**Results for crystals that contain tin: densities of states near the Fermi level**

Calculations with LDA in GPAW gave the densities of states near the Fermi level listed here for 10 crystals that contain tin. Before these calculations, the crystal structures were relaxed with r2SCAN. Unlike the other columns, the mean atomic mass was fixed by the formula alone.

```
crystal,structure,mean atomic mass (u),DOS within 0.2 eV of the Fermi level (states/eV per atom)
Si7Sn,P3m1,39.41,0.10
V3GeSnC3,Pmm2,47.52,0.59
SiSn3C2,Cm,68.04,0.36
Ba2SnPbO6,P4/mmm,69.66,0.22
Ba3SnO4,I4/mmm,74.34,0.29
Cd2Sn2TeS3,Pmmm,85.75,0.17
Ge6SnPb,P3m1,95.21,0.26
TaGeSnC,Pmm2,96.08,0.55
SnPb,P-6m2,162.95,0.22
Au5Sn,R32,183.93,0.28
```

The lowest density of states near the Fermi level in the table belonged to Si7Sn (0.10 states/eV per atom), the highest to V3GeSnC3 (0.59 states/eV per atom). We saw no clear link between the density of states near the Fermi level and the mean atomic mass of these crystals. For the crystals that contain carbon, 3 in all, the mean density of states near the Fermi level came to 0.50 states/eV per atom. The others averaged 0.22 states/eV per atom.